Using ABINIT with PBE+D3(BJ), I obtained the defect formation energy and gap between filled and empty levels of 9 point defects in crystals that contain tellurium, listed in the table below.

| crystal | crystal structure | defect | defect formation energy (eV) | gap between filled and empty levels (eV) |
|---|---|---|---|---|
| Bi4Te3S3 | Cm | S vacancy (site 2 of 3), cell of 29 atoms | 2.2 | 0.56 |
| GaInTe2 | P-6m2 | Te vacancy (next to 3 Ga), cell of 31 atoms | 2.1 | 0.43 |
| Bi3Te2Se | P3m1 | Bi vacancy (site 2 of 6), cell of 35 atoms | 1.9 | 0.00 |
| Al4TeSe2S | P3m1 | Te vacancy, cell of 31 atoms | 1.8 | 0.68 |
| BiSb3Te4Se2 | Cm | Te vacancy (site 1 of 4), cell of 29 atoms | 1.5 | 0.21 |
| Sb2Te3 | Pnma | Te vacancy (site 3 of 3), cell of 39 atoms | 1.4 | 0.11 |
| GaIn3Te2Se2 | P3m1 | Se-on-Te antisite (next to 3 In), cell of 32 atoms | −0.5 | 0.14 |
| Ga4Te2SeS | P3m1 | S-on-Te antisite (site 2 of 2), cell of 32 atoms | −0.9 | 0.43 |
| Ga4Te3S | P3m1 | S-on-Te antisite (site 3 of 3), −2% biaxial strain in the (0001) plane, cell of 32 atoms | −0.9 | 0.45 |

The gaps between filled and empty levels show no clear dependence on the defect formation energies in this table. The 4 crystals that contain sulfur have a mean gap between filled and empty levels of 0.53 eV, compared with 0.18 eV for the others.

I treat all defects as neutral, and the reference for exchanged atoms is the pure elements.